Results of a calculation of density, mean nearest-neighbour distance and maximum atomic spin moment for crystals of space group Fmmm that contain manganese

Collected here are the density, mean nearest-neighbour distance and maximum atomic spin moment of 8 crystals of space group Fmmm that contain manganese. None of the values is taken from experiment, since each was obtained in a PBE calculation with VASP. Whether every one of these crystals can be made is not something these calculations reveal, and some of them exist only on paper.

```
crystal	density (g/cm³)	mean nearest-neighbour distance (Å)	max. spin moment of an atom (μB)
MnFeB	7.5	2.141	1.788
Mn	8.1	2.428	1.463
MnFe2	8.2	2.432	2.150
MnFe2Co2	8.4	2.440	2.325
MnFe4Co6Ni5	8.6	2.471	2.777
Mn2Al3InCo2	6.7	2.574	1.949
Mn2AlIn3Co2	8.0	2.722	3.139
MnSnBi	9.3	2.907	3.209
```

- On the whole, the mean nearest-neighbour distance is larger where the maximum atomic spin moment is larger, even if not every pair of crystals follows this pattern.
- An exception to the trend appears when MnFe2Co2 is compared with Mn2Al3InCo2. The maximum atomic spin moment of MnFe2Co2, 2.325 μB, is larger than that of Mn2Al3InCo2, 1.949 μB, and still its mean nearest-neighbour distance is smaller, 2.440 Å against 2.574 Å.
- The calculated mean nearest-neighbour distance reaches its largest value for MnSnBi, namely 2.907 Å, and its smallest for MnFeB, namely 2.141 Å.